Values of change in volume per atom and distance to the site's neighbours for 10 point defects in crystals that contain nitrogen follow. They were calculated with PBE in SIESTA.

```
crystal    crystal structure                                                             defect  change in volume (%)  mean distance to neighbours (Å)
NaScI2N2              P4/mbm                                                            12.5% S                 -3.93                            2.616
AlIn2N3                   Cm                                                           16.7% Si                 10.93                            2.490
Ca2N                    R-3m                                                            8.33% C                  1.32                            2.481
Sc4AlInN6                 Cm                                                           12.5% Cd                  1.58                            2.368
ScIn3N4                Pm-3m                                                            12.5% C                  1.09                            2.349
VWN2                    Pmm2                                                             25% Sn                  4.10                            2.310
TaNb2N3                  R32  B-doped, −1% biaxial strain in the (0001) plane, cell of 24 atoms                  0.08                            2.229
YSc4N5                  Immm                                                           12.5% Ti                 -2.19                            2.191
LiZnN           half-Heusler                                         Mg-doped, cell of 48 atoms                  2.63                            2.134
AlN              zinc blende                                                           12.5% Ge                  1.71                            1.950
```

The change in volume per atom ranges from -3.93 % for NaScI2N2 with 12.5% S to 10.93 % for AlIn2N3 with 16.7% Si. Here the change in volume per atom says little about the distance to the site's neighbours. For the 4 crystals that contain scandium, the change in volume per atom averages -0.86 %. The remaining crystals average 3.46 %.